Values of mean nearest-neighbour distances in crystals of space group Cm

The table lists the mean nearest-neighbour distances of 11 crystals of space group Cm, calculated with PBEsol in VASP. Mean atomic masses in the table follow from the formulas and are not outputs of the calculations.

```
crystal	mean nearest-neighbour distance (Å)	mean atomic mass (u)
Mg2HfGeO6	1.929	39.6
Al3Ga4P3N4	2.016	36.3
AgSi2P3	2.261	42.8
CoPt3Si4	2.338	94.6
Al4Co3	2.382	40.7
Zn2Cd3Se2S3	2.429	72.2
Ga2In2SbP3	2.445	73.0
CdNiTe2	2.537	106.6
AlIn3As4	2.544	83.9
Ta2Nb2SbAs4P3	2.569	88.5
GaGeSn2	2.723	94.9
```

In most pairs of crystals, the one whose mean nearest-neighbour distance is larger also has the higher mean atomic mass. Take Ga2In2SbP3 and CoPt3Si4. The mean nearest-neighbour distance of Ga2In2SbP3 is larger, 2.445 Å against 2.338 Å, but its mean atomic mass, 73.0 u, is lower than that of CoPt3Si4, 94.6 u.

The tendency is also broken by Ta2Nb2SbAs4P3 and CdNiTe2, since the larger mean nearest-neighbour distance belongs to Ta2Nb2SbAs4P3 (2.569 Å, against 2.537 Å for CdNiTe2) while Ta2Nb2SbAs4P3 has the lower mean atomic mass (88.5 u, against 106.6 u). The mean nearest-neighbour distance ranges from 1.929 Å for Mg2HfGeO6 to 2.723 Å for GaGeSn2.